For 16 crystals that contain titanium, the elastic constant C33, Debye temperature and mean nearest-neighbour distance were calculated with PBEsol using the unnamed plane-wave code and are given below. Only the chemical formula is needed for the mean atomic mass, so it is not a result of the calculations.

```
crystal	structure	C33 (GPa)	mean atomic mass (u)	elastic Debye temperature (K)	mean nearest-neighbour distance (Å)
TiV2CN2	P-6m2	809.05	31.6	927	2.08
Ti2VC2N	I4mm	576.19	30.8	971	2.08
Ti3Mo3P4C2	P-3m1	446.32	48.3	635	2.33
Hf2TiSiO8	I-4m2	441.95	46.7	505	1.78
TiZnN2	P3m1	426.50	35.3	494	1.97
Ti2NbRu3	P4/mmm	379.67	82.0	449	2.65
Ca2TiFeO6	P4/mmm	357.63	28.0	737	2.02
Ba2TiRuO6	P4/mmm	329.16	52.0	552	2.14
Ti4AlSiN2	P-6m2	327.34	34.3	732	2.23
Ti2V2Si4As3P	I4mm	324.90	47.1	627	2.51
TiIrRuW	P4mm	303.90	131.2	320	2.56
Ti2AlCu	P3m1	255.94	46.6	433	2.65
Ti3Nb3SiGe2	P-62m	254.01	66.2	474	2.58
TiTaAlMo	P4mm	235.10	87.9	388	2.73
TiMoGe	P3m1	232.56	72.1	245	2.60
ZrTiAg	P4/nmm	190.91	82.3	306	2.83
```

In this set, ZrTiAg has the lowest elastic constant C33, 190.91 GPa, and TiV2CN2 the highest, 809.05 GPa. Crystals with a higher Debye temperature mostly have a higher elastic constant C33 as well. Ti4AlSiN2 and Hf2TiSiO8 run against this tendency. The Debye temperature is 732 K for Ti4AlSiN2 and 505 K for Hf2TiSiO8, but the elastic constant C33 of Ti4AlSiN2, 327.34 GPa, is lower than that of Hf2TiSiO8, 441.95 GPa.